Point defects in crystals that contain tungsten: calculated outward shift of the neighbours and maximum shift of a host atom

The following table gathers calculated values of the outward shift of the neighbours and maximum shift of a host atom for 9 point defects in crystals that contain tungsten. All of them come from MACE-MPA-0+D3(BJ) calculations carried out in MACE.

```
crystal	crystal structure	defect	mean outward shift of neighbours (Å)	max. shift of a host atom (Å)
WMoSeS3	Cm	Mo vacancy, cell of 35 atoms	-0.129	0.184
WSeS	P-6m2	Se-on-W antisite (next to 3 S and 3 Se), cell of 36 atoms	0.097	0.184
WMo3Se2S6	P-6m2	S vacancy (site 2 of 3), cell of 35 atoms	0.021	0.157
WSe2	P6_3/mmc	W vacancy, cell of 23 atoms	-0.106	0.153
W2SeS3	P-6m2	W vacancy (site 2 of 3), cell of 35 atoms	-0.109	0.150
WMoTe2S2	P-6m2	Te vacancy, cell of 23 atoms	-0.077	0.122
W2Mo2Se7S	Cm	S-on-Se antisite (site 5 of 7), cell of 24 atoms	-0.040	0.051
Ba2ZnWO6	Fm-3m	W-on-Zn antisite, cell of 40 atoms	0.001	0.043
W4Se7S	P3m1	Se vacancy (site 3 of 7), cell of 35 atoms	0.033	0.036
```

No clear connection between the maximum shift of a host atom and the outward shift of the neighbours emerges from these data.